Using CP2K and LDA, we determined the elastic constant C11, shear modulus, bulk modulus and elastic constant C44 of 12 crystals of space group Pm-3m. The table summarizes these results.

```
crystal,C11 (GPa),shear modulus (GPa),bulk modulus (GPa),C44 (GPa)
Ca3SbCl3,96.3,25.2,39,17.4
Ca3AsBr3,101.1,27.1,42,19.2
Si,207.6,30.3,109,14.9
Ca3PCl3,116.6,31.6,48,22.5
CdSn3S4,156.7,32.5,68,19.3
Cr3GaP,333.8,49.9,117,16.1
Sc3BBi,206.6,70.6,89,60.9
Sc3PbB,210.6,74.7,89,65.4
Sc3SnB,218.4,76.6,93,66.9
Ti3CdC,357.2,111.6,171,95.9
AlIn3N4,326.9,123.8,204,150.7
ZnCo3C,521.7,129.5,264,98.6
```

- The data showed a general tendency for the elastic constant C44 to be higher where the shear modulus was higher.
- The comparison of Si with Ca3SbCl3 ran counter to this: a shear modulus of 30.3 GPa against 25.2 GPa came with an elastic constant C44 of 14.9 GPa against 17.4 GPa, so the elastic constant C44 of Si was lower.
- Cr3GaP and Ca3AsBr3 also departed from the trend. Although the shear modulus of Cr3GaP (49.9 GPa) was higher than that of Ca3AsBr3 (27.1 GPa), the elastic constant C44 of Cr3GaP was lower, at 16.1 GPa compared with 19.2 GPa.
- The elastic constant C44 ranged from 14.9 GPa for Si to 150.7 GPa for AlIn3N4.
- The mean elastic constant C44 was 19.7 GPa among the 3 crystals that contain calcium and 65.4 GPa among the others.